### Crystals with the fcc structure, calculated longitudinal speed of sound, lattice parameter a, elastic constant C12 and elastic constant C44

For 12 crystals with the fcc structure, the longitudinal speed of sound, lattice parameter a, elastic constant C12 and elastic constant C44 were calculated with MACE-MPA-0 in MACE. The values are given below.

| crystal | longitudinal speed of sound (km/s) | a (Å) | C12 (GPa) | C44 (GPa) |
|---|---|---|---|---|
| Ru | 7.131 | 3.8291 | 220.51 | 271 |
| Ir | 5.808 | 3.8567 | 317.53 | 253 |
| Co | 6.216 | 3.5197 | 162.91 | 146 |
| Cu | 4.681 | 3.6399 | 117.39 | 79 |
| Hf | 3.362 | 4.4638 | 98.57 | 44 |
| Sc | 5.273 | 4.6241 | 41.01 | 43 |
| Y | 3.950 | 5.0612 | 34.31 | 33 |
| Pm | 2.969 | 5.1709 | 23.58 | 30 |
| Au | 2.985 | 4.1666 | 127.24 | 27 |
| Mg | 5.540 | 4.5083 | 29.07 | 21 |
| Sn | 2.909 | 4.7900 | 49.22 | 16 |
| Pb | 2.216 | 5.0007 | 36.86 | 14 |

The highest elastic constant C12 in the table is found for Ir (317.53 GPa), the lowest for Pm (23.58 GPa). Crystals with a higher elastic constant C12 mostly have a smaller lattice parameter a. Ir and Co run against this. Ir has the higher elastic constant C12 (317.53 GPa against 162.91 GPa), but its lattice parameter a, 3.8567 Å, is larger than the 3.5197 Å of Co.